Here we look at 11 crystals of space group Im-3m. For each one, the lattice parameter a and density of states near the Fermi level were calculated with optB86b-vdW, using VASP.

<table>
<tr><th>crystal</th><th>a (Å)</th><th>DOS within 0.2 eV of the Fermi level (states/eV per atom)</th></tr>
<tr><td>TiNi4Ge3</td><td>5.878</td><td>0.73</td></tr>
<tr><td>Ta3W5</td><td>6.419</td><td>0.49</td></tr>
<tr><td>Sc4Al3Ru</td><td>6.634</td><td>0.61</td></tr>
<tr><td>Nb3W5</td><td>6.417</td><td>0.45</td></tr>
<tr><td>GaNi4Ge3</td><td>5.873</td><td>0.45</td></tr>
<tr><td>V3W5</td><td>6.189</td><td>0.54</td></tr>
<tr><td>AlNi4Ge3</td><td>5.852</td><td>0.45</td></tr>
<tr><td>MnNi4Ge3</td><td>5.817</td><td>0.62</td></tr>
<tr><td>Ti3W5</td><td>6.314</td><td>1.28</td></tr>
<tr><td>Ta4Al3Ru</td><td>6.385</td><td>0.95</td></tr>
<tr><td>InNi4Ge3</td><td>6.009</td><td>0.51</td></tr>
</table>

There is no clear link between the lattice parameter a and the density of states near the Fermi level among these crystals.